Calculated densities of crystals of space group P4_122

Calculations with PBE in the unnamed code supply the densities of 6 crystals of space group P4_122, and these values make up the table below. It should be kept in mind that the mean atomic mass follows from the formula alone and is not a computed result.

| crystal | mean atomic mass (u) | density (g/cm³) |
|---|---|---|
| Sn | 118.7 | 5.47 |
| Ge | 72.6 | 5.10 |
| MgH2 | 8.8 | 0.70 |
| B | 10.8 | 2.40 |
| Si | 28.1 | 2.37 |
| C | 12.0 | 3.37 |

A general tendency may be observed here: the higher the density, the higher, as a rule, the mean atomic mass. Consider, as a counterexample, B and Si. The density is 2.40 g/cm³ for B and 2.37 g/cm³ for Si, whereas the mean atomic mass is 10.8 u and 28.1 u, so the mean atomic mass of B is lower despite its higher density.